Table of minimum direct gaps for crystals of space group Pm

This table holds calculated minimum direct gaps for 10 crystals of space group Pm. The method is r2SCAN, the program GPAW 26.7.0. Relaxation of the structures was done separately, with PBEsol. The mean atomic mass needs no calculation beyond the formula.

| crystal | mean atomic mass (u) | minimum direct gap (eV) |
|---|---|---|
| Ga4SeS3 | 56.76 | 2.369 |
| AlGa2As2P | 57.87 | 1.665 |
| Zn4SeS3 | 54.58 | 2.456 |
| MgSc2Ga2CdO8 | 35.29 | 3.087 |
| Ga2In2As3P | 78.10 | 0.592 |
| Cd2Hg2Te3S | 130.11 | 0.192 |
| In4SeS3 | 79.30 | 1.824 |
| Al4SeS3 | 35.38 | 2.214 |
| Ga3AlN4 | 36.52 | 3.041 |
| Si5Ge | 35.51 | 0.856 |

In most cases, the crystals with the larger minimum direct gap have the lower mean atomic mass. Against this tendency, Ga4SeS3 has a larger minimum direct gap than Si5Ge (2.369 eV against 0.856 eV) and yet a higher mean atomic mass (56.76 u against 35.51 u). In the series Al4SeS3 2.214 eV, Ga4SeS3 2.369 eV, In4SeS3 1.824 eV, one element moves down its group, but the minimum direct gap does not change in one direction throughout. MgSc2Ga2CdO8 has the largest minimum direct gap, 3.087 eV, and Cd2Hg2Te3S the smallest, 0.192 eV.